# Calculated volume per atom and band gap of crystals that contain selenium

This table lists the volume per atom and band gap of 10 crystals that contain selenium. All values were calculated with r2SCAN+D3(BJ) in the unnamed code.

| crystal | volume per atom (Å³) | band gap (eV) |
|---|---|---|
| Pt3Te4Se2 (R3) | 23.43 | 0.000 |
| Bi2Se (P-3m1) | 30.87 | 0.000 |
| ZrTiSe5S (Pm) | 22.26 | 0.333 |
| MoSeS (P3m1) | 19.14 | 0.463 |
| Bi2Se3 (R-3m) | 29.02 | 0.644 |
| Al4Ga2Tl6Se9S3 (Cm) | 26.98 | 0.809 |
| BaSe2 (C2/c) | 33.01 | 1.034 |
| AsSe2 (C2) | 26.54 | 1.309 |
| AlSe (C2/m) | 26.26 | 1.554 |
| Mg2SeS (P-4m2) | 24.04 | 3.528 |

Which crystal has the largest volume per atom? It is BaSe2, at 33.01 Å³. The smallest belongs to MoSeS, at 19.14 Å³. In this table, knowing the band gap of a crystal tells you little about its volume per atom. The two are not clearly linked. The mean volume per atom is 23.11 Å³ for the 4 crystals that contain sulfur. It is 28.19 Å³ for the others in the table.